The following table summarizes the degree of spin polarisation near the Fermi level, Fermi velocity and net spin moment per atom calculated for 6 crystals that contain niobium, where every calculation used r2SCAN in VASP. The geometries were taken from earlier relaxations performed with PBEsol.

```
crystal  structure  degree of spin polarisation (%)  mean Fermi velocity (×10⁵ m/s)  net moment per atom (μB)
NbCrSe2      P-6m2                            38.39                           3.650                      1.09
NbMnAs2      P-3m1                            32.67                           3.345                      0.74
Nb2FeRu     P4/mmm                            28.73                           3.558                      0.40
NbFe          Cmmm                            15.56                           5.462                      0.93
NbCrSiC        R3m                            14.70                           4.551                      0.50
NbCrN2        P3m1                             2.27                           3.915                      0.37
```

The largest net spin moment per atom in the table is found for NbCrSe2, at 1.09 μB, and the smallest for NbCrN2, at 0.37 μB. In general, a larger net spin moment per atom goes along with a higher degree of spin polarisation near the Fermi level in this set. For NbFe and NbMnAs2 the tendency does not hold. With 0.93 μB, the net spin moment per atom of NbFe is larger than the 0.74 μB of NbMnAs2, yet its degree of spin polarisation near the Fermi level, 15.56 %, is lower than 32.67 %.